## Computed Fermi velocity and transverse speed of sound of selected crystals that contain vanadium

The table lists the Fermi velocity and transverse speed of sound of 12 crystals that contain vanadium, calculated with PBEsol in SIESTA 5.4.2.

| crystal | mean Fermi velocity (×10⁵ m/s) | transverse speed of sound (km/s) |
|---|---|---|
| VMo (CsCl type) | 6.749 | 2.9 |
| VMoC2 (P4/mmm) | 5.620 | 5.3 |
| NbVC2 (P4/mmm) | 5.166 | 5.6 |
| TaVW2 (Pmmm) | 5.107 | 2.3 |
| VMn (CsCl type) | 5.070 | 4.2 |
| VB2 (P6/mmm) | 5.035 | 6.9 |
| NbVCN (P-6m2) | 4.751 | 4.1 |
| VN (rock salt) | 4.515 | 5.3 |
| TiVC2 (P4/mmm) | 4.447 | 6.3 |
| TiVGe2 (Pmmm) | 3.725 | 3.0 |
| VRu (Imma) | 3.592 | 3.5 |
| VRu (CsCl type) | 3.068 | 2.9 |

Within the present data, the Fermi velocity gives no clear indication of the transverse speed of sound. The transverse speed of sound of VB2, 6.9 km/s, is the highest transverse speed of sound in the set. At the other end lies TaVW2, with 2.3 km/s.